### Calculated electron affinity, ionisation energy and band gap for sheets that contain tin

The table below lists the electron affinity, ionisation energy and band gap of 6 sheets that contain tin, all calculated with HSE03 in VASP. Before the calculations, all structures were relaxed with a different method, PBE+D3(BJ).

| crystal | form | electron affinity (eV) | ionisation energy (eV) | band gap (eV) |
|---|---|---|---|---|
| GeSn3Se8 | 2 layers | 5.50 | 6.24 | 0.7 |
| GeSnSe2S2 | 2 layers | 5.42 | 6.15 | 0.7 |
| SnPbI6 | 2 layers | 5.32 | 6.52 | 1.2 |
| SnSe2 | single layer | 5.15 | 6.38 | 1.2 |
| SnS2 | single layer | 5.02 | 7.23 | 2.2 |
| ZnSn2O3 | 2 layers | 3.08 | 5.23 | 2.2 |

- No crystal in the table exceeds GeSn3Se8 in electron affinity (5.50 eV), and none falls below ZnSn2O3 (3.08 eV).
- In most cases, the crystal with the larger electron affinity has the smaller band gap.
- Among the crystals that contain selenium, 3 in number, the electron affinity averages 5.36 eV. The other crystals average 4.47 eV.